Crystals that contain tungsten compared by density, mean nearest-neighbour distance and minimum direct gap

The table lists the density, mean nearest-neighbour distance and minimum direct gap of 14 crystals that contain tungsten, all calculated with r2SCAN+D3(BJ) in VASP.

| crystal | structure | density (g/cm³) | mean nearest-neighbour distance (Å) | minimum direct gap (eV) |
|---|---|---|---|---|
| WO2 | R3m | 10.451 | 2.0415 | 1.700 |
| WMo3S8 | Pmm2 | 5.632 | 2.4001 | 1.660 |
| W3MoTeS7 | Cm | 7.258 | 2.4242 | 1.655 |
| WTeS | P6_3mc | 8.961 | 2.5216 | 1.618 |
| W3Se2S4 | Cm | 8.218 | 2.4314 | 1.567 |
| WMo2Se3S3 | Cm | 6.780 | 2.4367 | 1.531 |
| W2SeS3 | Imm2 | 8.066 | 2.4246 | 1.423 |
| WMoSe4 | Pmmn | 8.037 | 2.5263 | 1.342 |
| W4TeSe4S3 | Cm | 8.708 | 2.4733 | 1.298 |
| W4TeSe7 | Pm | 9.247 | 2.5456 | 1.275 |
| W2Mo2Se7S | P3m1 | 7.856 | 2.5079 | 1.262 |
| WMoTe4 | Cm | 8.530 | 2.7194 | 1.142 |
| WTeSe | Pm | 9.318 | 2.5924 | 1.108 |
| WMo3Se4S4 | P3m1 | 6.623 | 2.4560 | 1.004 |

Where the mean nearest-neighbour distance is larger, the minimum direct gap tends to be smaller. The tendency fails for WMoSe4 against WMo3Se4S4: the mean nearest-neighbour distance of WMoSe4 is larger (2.5263 Å versus 2.4560 Å), and still its minimum direct gap is larger (1.342 eV versus 1.004 eV).

The 9 crystals that contain selenium have a mean minimum direct gap of 1.312 eV, while the others average 1.555 eV. For WTeS and W4TeSe7, the mean nearest-neighbour distance is almost equal at 2.5216 Å and 2.5456 Å, whereas the minimum direct gap comes to 1.618 eV and 1.275 eV.